### Computed values of band gaps for crystals that contain selenium

Using HSE03 in VASP, the band gaps were calculated for 11 crystals that contain selenium, and these values make up the table below. For the structures, I used geometries that had been relaxed earlier with rev-vdW-DF2. Unlike the other columns, the mean atomic mass was not calculated but taken from the formula of each crystal.

| crystal | structure | mean atomic mass (u) | band gap (eV) |
|---|---|---|---|
| GeSb2Te3Se | R3m | 111.13 | 0.468 |
| Ga4Tl4Se7S | Pm | 105.08 | 0.412 |
| Hf2TeSeS2 | P3m1 | 104.61 | 0.000 |
| GeSb2Te2Se2 | R3m | 104.18 | 0.455 |
| ZnPbSeS | P-6m2 | 95.90 | 0.000 |
| GaGe2BiSe5 | P3m1 | 90.98 | 0.415 |
| WMo3Se7S | P3m1 | 88.05 | 0.985 |
| Sn2SeS | P2_1/m | 87.11 | 0.959 |
| GeSe | wurtzite | 75.80 | 1.149 |
| ZnCdSeS | P-6m2 | 72.21 | 1.958 |
| TiSn3SeS7 | P3m1 | 58.95 | 0.691 |

The 3 crystals that contain tellurium have a mean band gap of 0.308 eV, compared with 0.821 eV for the rest. Crystals with a higher mean atomic mass tend to have a smaller band gap, although this is a general tendency and not a strict rule. GeSb2Te3Se does not follow this trend, however: its mean atomic mass is higher than that of ZnPbSeS (111.13 u against 95.90 u), yet its band gap, 0.468 eV, is larger than the 0.000 eV of ZnPbSeS. Likewise, when WMo3Se7S is compared with TiSn3SeS7, the mean atomic mass is higher for WMo3Se7S (88.05 u rather than 58.95 u), and yet its band gap is larger (0.985 eV rather than 0.691 eV).